The table lists the maximum atomic spin moment and mean nearest-neighbour distance of 11 sheets that contain vanadium, all calculated with PBE+D3(BJ) in GPAW.

```
crystal                             form  max. spin moment of an atom (μB)  mean nearest-neighbour distance (Å)
V2WMoO10                        2 layers                               0.9                               1.7212
V2AsPS6                         2 layers                               1.7                               2.2342
VS2                             4 layers                               0.8                               2.3472
VCl3                        single layer                               1.8                               2.3743
VPBr                            4 layers                               0.4                               2.4210
VAlSe4                      single layer                               0.2                               2.4918
VAsBr             turned 180°, As over V                               0.7                               2.5113
VTeSe         parallel, Se over a hollow                               0.9                               2.5527
VAlTe2Se2                   single layer                               1.0                               2.5560
VTe2       parallel, Te over a deeper Te                               0.6                               2.6735
ScVTe10                     single layer                               1.0                               2.8244
```

The maximum atomic spin moment and the mean nearest-neighbour distance show no clear relation in this table. Of all entries, VCl3 shows the largest maximum atomic spin moment (1.8 μB), while VAlSe4 shows the smallest (0.2 μB).